### Table of bulk modulus, longitudinal speed of sound and density for crystals that contain titanium

The table below lists the bulk modulus, longitudinal speed of sound and density of 9 crystals that contain titanium. I calculated all values with PET-OMat-S in UPET.

```json
[
  {"crystal": "KTiH3 (cubic perovskite)", "bulk modulus (GPa)": 42.02, "longitudinal speed of sound (km/s)": 5.8, "density (g/cm³)": 2.320},
  {"crystal": "Ti5Al10Mo (P4mm)", "bulk modulus (GPa)": 111.99, "longitudinal speed of sound (km/s)": 7.2, "density (g/cm³)": 3.965},
  {"crystal": "ZrHfTiMoO8 (P2)", "bulk modulus (GPa)": 169.33, "longitudinal speed of sound (km/s)": 6.4, "density (g/cm³)": 5.556},
  {"crystal": "Ti3CoNi4Si4 (Pm)", "bulk modulus (GPa)": 172.29, "longitudinal speed of sound (km/s)": 6.7, "density (g/cm³)": 6.005},
  {"crystal": "Ti3Al2Mo3 (R32)", "bulk modulus (GPa)": 149.30, "longitudinal speed of sound (km/s)": 6.0, "density (g/cm³)": 6.365},
  {"crystal": "Ti6NbCu4Mo (Pmmm)", "bulk modulus (GPa)": 125.90, "longitudinal speed of sound (km/s)": 5.1, "density (g/cm³)": 6.594},
  {"crystal": "HfTiSi2Ge2 (C2)", "bulk modulus (GPa)": 121.83, "longitudinal speed of sound (km/s)": 5.7, "density (g/cm³)": 7.312},
  {"crystal": "TiNiWMoGe8 (Pm)", "bulk modulus (GPa)": 110.92, "longitudinal speed of sound (km/s)": 4.9, "density (g/cm³)": 8.219},
  {"crystal": "Hf3TiMo8 (P-4m2)", "bulk modulus (GPa)": 196.64, "longitudinal speed of sound (km/s)": 5.1, "density (g/cm³)": 10.511}
]
```

I find the highest longitudinal speed of sound for Ti5Al10Mo, 7.2 km/s, and the lowest for TiNiWMoGe8, 4.9 km/s. A higher density usually goes with a lower longitudinal speed of sound here. Compare Ti3CoNi4Si4 with KTiH3. Although Ti3CoNi4Si4 has the higher density, 6.005 g/cm³ against 2.320 g/cm³, its longitudinal speed of sound of 6.7 km/s is higher than that of KTiH3, 5.8 km/s.